For this table we took 16 crystals of three elements and ran G0W0@PBE calculations in VASP to get their minimum direct gaps. Before any of this, the crystal structures had been relaxed with r2SCAN+D3(BJ). The mean atomic mass column came from the formulas, not from the calculations.

```
crystal,structure,mean atomic mass (u),minimum direct gap (eV)
SnPbS4,P3m1,75.69,1.1
In2SeS,P-6m2,85.17,1.2
HfPtSe4,P2/m,114.91,1.2
GeSn2Se6,P-31m,87.10,1.2
B2AsN,Cmm2,27.64,1.3
HfTiS4,P-3m1,59.10,1.6
WTeSe,P-3m1,130.14,1.6
BiTeF,P6_3mc,118.53,1.9
B2PN,Cmm2,16.65,2.0
MgTiSe3,P4mm,61.82,2.1
Al4PN3,P-6m2,22.62,2.6
H5C9Cl,P-1,9.91,2.6
TeH2O3,P1,29.60,5.5
ScHO2,R-3m,19.49,6.8
H2SeO3,P1,21.50,7.0
LiHO,P4/nmm,7.98,7.5
```

LiHO stood out with the largest minimum direct gap of the set, 7.5 eV, and SnPbS4 with the smallest minimum direct gap, 1.1 eV. As a tendency rather than a strict rule, the crystals with the larger minimum direct gaps had the lower mean atomic masses. An exception we marked was WTeSe. Its minimum direct gap of 1.6 eV was larger than the 1.1 eV of SnPbS4, but its mean atomic mass of 130.14 u came out higher than the 75.69 u of SnPbS4. The 4 crystals that contain oxygen had a mean minimum direct gap of 6.7 eV, compared with 1.7 eV for the others.